For 8 crystals that contain zirconium, the minimum optical phonon frequency, mean nearest-neighbour distance and maximum zone-centre phonon frequency without LO shift were calculated with rigid-ion Morse. The calculations were performed with LAMMPS, and the results are collected in the table. The column for the mean atomic mass contains no calculated results, since this quantity is determined by the formula.

```
crystal             min. optical phonon at Γ (cm⁻¹)  mean nearest-neighbour distance (Å)  mean atomic mass (u)  max. phonon at Γ, no LO shift (cm⁻¹)
ZrTi3O8 (P2)                                  203.2                               1.9242                 30.23                                   880
BaZrAl2O6 (P4/mmm)                           -144.4                               2.0027                 37.85                                   883
ZrO2 (Pbcn)                                   181.5                               2.0804                 41.07                                   900
ZrTi3O8 (P2/m)                                163.5                               1.9526                 30.23                                   906
LiZr2AlO6 (Pmm2)                             -295.4                               1.9857                 31.24                                   949
CaZrO3 (I4/mcm)                              -167.3                               2.1639                 35.86                                   974
Ca2ZrTiO6 (P4mm)                             -187.3                               2.0967                 31.52                                  1016
ZrZnO3 (I4/mcm)                              -263.2                               2.1346                 40.92                                  1034
```

With 1034 cm⁻¹, ZrZnO3 has the highest maximum zone-centre phonon frequency without LO shift of all crystals in the table, whereas the maximum zone-centre phonon frequency without LO shift of ZrTi3O8 (P2) is lowest, at 880 cm⁻¹. Where the maximum zone-centre phonon frequency without LO shift is higher, the minimum optical phonon frequency is mostly lower. One deviation from the trend is found when Ca2ZrTiO6 is compared with LiZr2AlO6: with a higher maximum zone-centre phonon frequency without LO shift (1016 cm⁻¹ against 949 cm⁻¹), Ca2ZrTiO6 nevertheless has a minimum optical phonon frequency that is higher (-187.3 cm⁻¹ against -295.4 cm⁻¹). Comparable values of the maximum zone-centre phonon frequency without LO shift are obtained for ZrTi3O8 (P2) and BaZrAl2O6 (880 cm⁻¹ and 883 cm⁻¹). Their minimum optical phonon frequencies, however, are clearly different: 203.2 cm⁻¹ for ZrTi3O8 (P2) and -144.4 cm⁻¹ for BaZrAl2O6. Imaginary phonon frequencies are listed as negative numbers in the table. Their presence shows that the structure is not stable in the given form.